# Net spin moments per atom of crystals that contain chromium

The rows hold 15 crystals that contain chromium. Their net spin moments per atom are calculated values, obtained with r2SCAN in VASP. PBE+U was used for the relaxation that preceded these calculations. The mean atomic mass was not computed. It is read off the chemical formula.

| crystal | mean atomic mass (u) | net moment per atom (μB) |
|---|---|---|
| Sr2CrRuO6 (I4/m) | 42.4 | 0.000 |
| Na4Cr2O5 (Fddd) | 25.1 | 0.000 |
| La4CrAgO8 (Cmmm) | 60.2 | 0.000 |
| CrGaFeO4 (Imma) | 34.5 | 0.143 |
| Zn2CrFe3O8 (R-3m) | 34.2 | 0.143 |
| Na2Li3CrF8 (R-3m) | 19.3 | 0.214 |
| CrTlW2O8 (P-3m1) | 62.7 | 0.250 |
| BaTi2Cr2O9 (Pmmn) | 34.4 | 0.286 |
| Na2LiCrF6 (Fm-3m) | 21.9 | 0.300 |
| CsK2CrF6 (Fm-3m) | 37.7 | 0.300 |
| ScCrB2O6 (R-3) | 21.5 | 0.300 |
| CrCuSi2O6 (C222) | 26.8 | 0.300 |
| Cs4CrCuF8 (I4/mcm) | 57.1 | 0.331 |
| KTaCr3O9 (Pmn2_1) | 37.1 | 0.429 |
| Cr4HgO7 (C2/c) | 43.4 | 1.000 |

No clear link between mean atomic mass and net spin moment per atom appears here.